So far, 12 point defects in crystals that contain aluminium have been calculated with PBE in VASP, and their maximum gap near the Fermi level and distance to the site's neighbours are listed in the table.

| crystal | crystal structure | defect | max. gap near the Fermi level (eV) | mean distance to neighbours (Å) |
|---|---|---|---|---|
| GaAlN2 | C222 | Hg-doped, −0.5% biaxial strain in the (110) plane, cell of 32 atoms | 1.666 | 2.2256 |
| LuAlO3 | R3m | Zn-doped, cell of 35 atoms | 3.361 | 2.1753 |
| Al2Ga2SnO8 | C2/m | 4.17% P | 1.146 | 2.3200 |
| AlSb | zinc blende | 25% Te | 0.908 | 2.7812 |
| AlP | zinc blende | Si-doped, cell of 32 atoms | 1.345 | 2.4309 |
| GaAlP2 | P-4m2 | Cd-doped, cell of 32 atoms | 1.497 | 2.5271 |
| Al2InN3 | Cmc2_1 | 8.33% O | 1.293 | 2.0272 |
| Al3In3As5P | P3m1 | Zn-doped, cell of 36 atoms | 0.388 | 2.5080 |
| AlGaIn2N4 | Pm | Mg-doped, cell of 32 atoms | 0.683 | 2.1387 |
| Al7As5P2 | R3m | 4.76% Ge | 0.885 | 2.5188 |
| Al5GaN6 | Cm | 16.7% C | 2.366 | 1.9924 |
| AlAuO2 | P6_3/mmc | Zn-doped, cell of 32 atoms | 0.810 | 2.0701 |

At 3.361 eV, the maximum gap near the Fermi level of Zn-doped LuAlO3 is the largest in the set, while Zn-doped Al3In3As5P comes lowest with 0.388 eV. No clear connection between distance to the site's neighbours and maximum gap near the Fermi level appears in these results. The 3 crystals that contain indium have a mean maximum gap near the Fermi level of 0.788 eV, and the others one of 1.554 eV.